# Calculated density, mean nearest-neighbour distance and band gap for crystals that contain tin

Here we list density, mean nearest-neighbour distance and band gap for 15 crystals that contain tin. The calculations used RPBE+D3 and were run in VASP. Note on mean atomic mass: it is derived from the formula alone.

\begin{tabular}{lrrrrr}
\hline
crystal & structure & density (g/cm³) & mean nearest-neighbour distance (Å) & band gap (eV) & mean atomic mass (u) \\
\hline
SnSiO4 & C2 & 3.3 & 1.77 & 2.6 & 35 \\
SnO2 & P6\_222 & 3.6 & 1.96 & 1.9 & 50 \\
SnO2 & C222\_1 & 3.7 & 1.96 & 2.1 & 50 \\
LiSnP & P4/nmm & 3.9 & 2.48 & 0.0 & 52 \\
MgSnP & P4/nmm & 4.3 & 2.55 & 0.0 & 58 \\
MgSnO2 & P4mm & 4.3 & 2.08 & 1.4 & 44 \\
SrSnP & P4/nmm & 4.5 & 2.69 & 0.0 & 79 \\
SnO2 & P3\_221 & 4.8 & 1.98 & 1.8 & 50 \\
GeSnC14 & P-4m2 & 4.8 & 1.67 & 1.7 & 22 \\
Cu2ZnSnSe4 & I-4 & 5.6 & 2.44 & 0.0 & 78 \\
ZnSnN2 & P-6m2 & 5.8 & 2.00 & 0.0 & 53 \\
SrSnO3 & cubic perovskite & 6.0 & 2.23 & 0.9 & 51 \\
SnO2 & rutile & 6.6 & 2.09 & 0.7 & 50 \\
BaSnO3 & cubic perovskite & 6.8 & 2.27 & 0.3 & 61 \\
MgCu4Sn & F-43m & 7.6 & 2.62 & 0.0 & 66 \\
\hline
\end{tabular}

Sorting by mean atomic mass roughly sorts by mean nearest-neighbour distance too. Crystals with a higher mean atomic mass mostly have a larger mean nearest-neighbour distance. The trend does not hold for SnO2 (P6_222) and MgSnO2. Mean atomic mass: 50 u for SnO2 (P6_222), 44 u for MgSnO2. Mean nearest-neighbour distance: 1.96 Å for SnO2 (P6_222), 2.08 Å for MgSnO2. So SnO2 (P6_222) has the higher mean atomic mass, but its mean nearest-neighbour distance is smaller. Cu2ZnSnSe4 and MgSnP are another exception. Cu2ZnSnSe4 has the higher mean atomic mass (78 u against 58 u), but its mean nearest-neighbour distance is smaller: 2.44 Å against 2.55 Å.